Calculated density of states near the Fermi level, distance to the site's neighbours and change in volume per atom of point defects in crystals that contain silicon

This table covers 7 point defects in crystals that contain silicon. The density of states near the Fermi level, distance to the site's neighbours and change in volume per atom shown for each were computed with PBE, and the runs were done in GPAW 26.7.0.

\begin{tabular}{lrrrrr}
\hline
crystal & crystal structure & defect & DOS within 0.4 eV of the Fermi level (states/eV per atom) & mean distance to neighbours (Å) & change in volume (\%) \\
\hline
Zr2Si & I4/mcm & 25\% Ta & 0.475 & 3.16 & -4.842 \\
Si3C & P3m1 & 25\% P & 0.174 & 2.39 & 9.291 \\
Ti3NiSi4 & Pmc2\_1 & 16.7\% Ta & 0.547 & 2.67 & 0.334 \\
Ru2SiGe & P4/mmm & 25\% As & 0.275 & 2.60 & 1.769 \\
Si3Ge3C2 & R3m & As-doped, cell of 32 atoms & 0.132 & 2.38 & 2.263 \\
CoSi2 & fluorite & Ga-doped, cell of 24 atoms & 0.414 & 2.39 & 1.249 \\
WSiC2 & P6\_3mc & 12.5\% Bi & 0.366 & 2.28 & 3.617 \\
\hline
\end{tabular}

The distance to the site's neighbours and the change in volume per atom tend to move in opposite directions, so a larger distance to the site's neighbours usually comes with a smaller change in volume per atom. One exception is Si3C with 25% P, with a distance to the site's neighbours of 2.39 Å and a change in volume per atom of 9.291 %, compared with As-doped Si3Ge3C2, with a distance to the site's neighbours of 2.38 Å and a change in volume per atom of 2.263 %. Its distance to the site's neighbours is larger, but its change in volume per atom is larger.